## Calculated band gap, elastic constant C44 and shear modulus of crystals with the cubic perovskite structure

The table below holds the band gap, elastic constant C44 and shear modulus of 16 crystals with the cubic perovskite structure, obtained from PBE calculations performed in CP2K 2026.2. PBE tends to underestimate band gaps relative to experiment.

| crystal | band gap (eV) | C44 (GPa) | shear modulus (GPa) |
|---|---|---|---|
| BaNbO3 | 0.000 | 82.33 | 91.7 |
| BaMoO3 | 0.000 | 89.21 | 89.5 |
| BaRuO3 | 0.000 | 86.52 | 86.4 |
| SrTaO3 | 0.000 | 60.87 | 85.6 |
| TiGeO3 | 1.959 | 77.05 | 83.8 |
| HfGeO3 | 1.455 | 57.60 | 78.7 |
| CaNbO3 | 0.000 | 40.67 | 67.5 |
| AgWO3 | 0.000 | 33.60 | 64.3 |
| CaTaO3 | 0.000 | 32.10 | 63.4 |
| SrPbO3 | 0.000 | 48.37 | 61.3 |
| CuWO3 | 0.000 | 8.35 | 42.1 |
| SrHfS3 | 0.670 | 32.01 | 41.1 |
| SrHfSe3 | 0.256 | 24.57 | 30.8 |
| CsHgF3 | 0.605 | 13.67 | 17.0 |
| KSnF3 | 1.867 | 7.27 | 13.9 |
| CsPbCl3 | 2.140 | 5.41 | 9.7 |

The highest shear modulus belongs to BaNbO3 (91.7 GPa), the lowest to CsPbCl3 (9.7 GPa). In most cases, the elastic constant C44 is higher where the shear modulus is higher. Compared with SrPbO3, AgWO3 has a higher shear modulus, 64.3 GPa against 61.3 GPa, and nevertheless a lower elastic constant C44, 33.60 GPa against 48.37 GPa. Crystals that contain oxygen, 11 in number, average 74.0 GPa in shear modulus, while the rest average 22.5 GPa.